# Formation energy, minimum optical phonon frequency and density of crystals that contain tungsten

What we had here were 8 crystals that contain tungsten, and for each of them we calculated the formation energy, minimum optical phonon frequency and density with r2SCAN, using GPAW 26.7.0.

```
crystal,structure,formation energy (eV/atom),min. optical phonon at Γ (cm⁻¹),density (g/cm³)
WSi2,P6_222,-0.2306,160,9.91
WMo,Cmme,0.0054,104,14.67
ReW3,Immm,0.0318,97,19.56
WSi2,I4/mmm,-0.3017,262,9.86
NiW2,fluorite,0.8306,123,14.97
Al3W,I4/mmm,-0.1285,192,7.34
PtW2,fluorite,0.9245,121,16.92
WAs,I4_1md,0.1330,97,13.22
```

With almost equal densities (9.91 g/cm³ for WSi2 (P6_222), 9.86 g/cm³ for WSi2 (I4/mmm)), the two still differed clearly in minimum optical phonon frequency, 160 cm⁻¹ against 262 cm⁻¹. We saw minimum optical phonon frequency run against density in the main, so that a higher density usually went with a lower minimum optical phonon frequency. An exception we marked was PtW2. Its density of 16.92 g/cm³ was higher than the 13.22 g/cm³ of WAs, but its minimum optical phonon frequency of 121 cm⁻¹ came out higher than the 97 cm⁻¹ of WAs.